Tabulated density and volume per atom for crystals that contain aluminium

The table that follows gives calculated values of density and volume per atom for 6 crystals that contain aluminium. All calculations were run in UPET with PET-OMAD-S.

| crystal | structure | density (g/cm³) | volume per atom (Å³) |
|---|---|---|---|
| Al2In2Sb3N | R3m | 5.23 | 26.33 |
| AlTlS2 | P6_3/mmc | 6.09 | 20.13 |
| AlGa2As2N | I-4m2 | 4.97 | 18.39 |
| AlMo | P3m1 | 6.63 | 15.39 |
| LaAl2BiO6 | P4_2/mcm | 7.64 | 10.82 |
| YSc4Al4InN10 | P-1 | 4.98 | 10.52 |

Of the crystals listed, LaAl2BiO6 has the highest density, at 7.64 g/cm³, and AlGa2As2N the lowest, at 4.97 g/cm³. Across these crystals, volume per atom and density appear to vary independently of one another. Expressed as a formula, density equals the mean atomic mass in u divided by the volume per atom in Å³, multiplied by 1.6605 to give g/cm³.